For 14 crystals that contain silver I give here the elastic constant C13 and elastic constant C12. The values come from my own calculations with PBEsol, run in VASP. Of the quantities listed, only the mean atomic mass is not a calculated value, because it is given by the formula.

```
crystal             mean atomic mass (u)  C13 (GPa)  C12 (GPa)
GaInAg2S4 (I-4)                     66.1       59.4         60
CuAgSn (I4/mmm)                     96.7       77.7         54
Cu2AgSn (P-6m2)                     88.4       75.0        109
CdCuAgSiSe4 (I-4)                   78.5       55.0         58
AgInTe2 (I-42d)                    119.5       38.6         39
Ca3Ag3As2P (P-62m)                  69.4       44.6         44
AlCo2Ag (P4/mmm)                    63.2      153.8        137
AgRu3 (I4/mmm)                     102.8      211.1        223
Ag3Pt (I4/mmm)                     129.7      139.5        130
TlAgO2 (R-3m)                       86.1       86.0         69
HfBeAg2S4 (I-42m)                   66.4       64.2         73
NiCu2Ag (P-3m1)                     73.4       99.7        136
AlAgS2 (R-3m)                       49.7       42.5         36
CdAgHCO3 (P-6m2)                    40.2       52.0         92
```

Of the crystals listed, AgRu3 has the highest elastic constant C12, 223 GPa, and AlAgS2 the lowest, 36 GPa. I see a general tendency for the elastic constant C12 to be higher in crystals whose elastic constant C13 is higher. The tendency does not hold for CuAgSn and CdAgHCO3: with 77.7 GPa the elastic constant C13 of CuAgSn is higher than the 52.0 GPa of CdAgHCO3, while the elastic constant C12 of CuAgSn, 54 GPa, is lower than that of CdAgHCO3, 92 GPa.